Defect formation energy and density of states near the Fermi level of hydrogen interstitials

For 10 hydrogen interstitials, the defect formation energy and density of states near the Fermi level were obtained from PBE calculations carried out in Quantum ESPRESSO 7.5, and the results are compiled below.

```
crystal  crystal structure                                                                     defect  defect formation energy (eV)  DOS within 0.4 eV of the Fermi level (states/eV per atom)
Ni                    R-3m  H interstitial, +1.6% biaxial strain in the (111) plane, cell of 28 atoms                         0.064                                                      1.497
NbRu3           Cu3Au type                                           H interstitial, cell of 33 atoms                        -0.237                                                      1.058
Ba3C              P6_3/mcm                                           H interstitial, cell of 25 atoms                        -0.826                                                      0.871
YNi2Ge2             I4/mmm                                           H interstitial, cell of 26 atoms                         0.246                                                      0.587
WMoN2                 Pmm2                                           H interstitial, cell of 33 atoms                         1.567                                                      0.489
Nb2CN                 Pmm2                                           H interstitial, cell of 33 atoms                         0.064                                                      0.474
TaNbN                 P31m                                           H interstitial, cell of 28 atoms                         0.068                                                      0.418
WMo3N4               P-6m2                                           H interstitial, cell of 33 atoms                         1.700                                                      0.404
Cd5Cu2            P6_3/mmc                                           H interstitial, cell of 29 atoms                         0.547                                                      0.238
HfC              rock salt                                           H interstitial, cell of 33 atoms                         0.848                                                      0.142
```

As a general tendency, crystals whose defect formation energy is higher have a lower density of states near the Fermi level. This tendency is not followed by the H interstitial in Ni and the H interstitial in Ba3C. Although the defect formation energy of the H interstitial in Ni is higher (0.064 eV against -0.826 eV), its density of states near the Fermi level of 1.497 states/eV per atom is higher than the 0.871 states/eV per atom of the H interstitial in Ba3C. The highest density of states near the Fermi level is found for the H interstitial in Ni (1.497 states/eV per atom), the lowest for the H interstitial in HfC (0.142 states/eV per atom).

Only neutral defects are included, and the pure elements are taken as the reservoir for exchanged atoms.